Values of density, Fermi velocity and density of states near the Fermi level for 11 crystals that contain nickel follow. They were calculated with r2SCAN in VASP.

<table>
<tr><th>crystal</th><th>density (g/cm³)</th><th>mean Fermi velocity (×10⁵ m/s)</th><th>DOS within 0.2 eV of the Fermi level (states/eV per atom)</th></tr>
<tr><td>NiIr (Cmmm)</td><td>16.1</td><td>3.2</td><td>1.6</td></tr>
<tr><td>NiAgIr2 (P4mm)</td><td>16.2</td><td>3.2</td><td>1.0</td></tr>
<tr><td>Ni2OsSi (Heusler)</td><td>11.9</td><td>2.3</td><td>0.9</td></tr>
<tr><td>GaNi3 (Fm-3m)</td><td>9.2</td><td>3.2</td><td>0.8</td></tr>
<tr><td>FeCoNi (I4mm)</td><td>8.7</td><td>3.5</td><td>0.7</td></tr>
<tr><td>TiZnNi2 (Heusler)</td><td>7.8</td><td>3.8</td><td>0.7</td></tr>
<tr><td>Ni3Sn (Cu3Au type)</td><td>9.7</td><td>1.5</td><td>0.7</td></tr>
<tr><td>ScNi2Sn (Heusler)</td><td>7.8</td><td>3.9</td><td>0.6</td></tr>
<tr><td>Ni2AuSi (Heusler)</td><td>11.3</td><td>7.0</td><td>0.5</td></tr>
<tr><td>TiNiSi2 (P4/mmm)</td><td>5.4</td><td>4.4</td><td>0.5</td></tr>
<tr><td>NiSb (NiAs type)</td><td>8.8</td><td>6.6</td><td>0.5</td></tr>
</table>

The density ranges from 5.4 g/cm³ for TiNiSi2 to 16.2 g/cm³ for NiAgIr2. Density and density of states near the Fermi level tend to rise together.

Ni2AuSi is an exception: its density is higher than that of FeCoNi (11.3 g/cm³ against 8.7 g/cm³), yet its density of states near the Fermi level is lower (0.5 states/eV per atom against 0.7 states/eV per atom). Likewise, NiSb has a higher density than TiZnNi2 (8.8 g/cm³ against 7.8 g/cm³), and its density of states near the Fermi level (0.5 states/eV per atom) is nonetheless lower than that of TiZnNi2 (0.7 states/eV per atom). The density hardly separates NiIr (16.1 g/cm³) from NiAgIr2 (16.2 g/cm³), while the density of states near the Fermi level does, at 1.6 states/eV per atom and 1.0 states/eV per atom.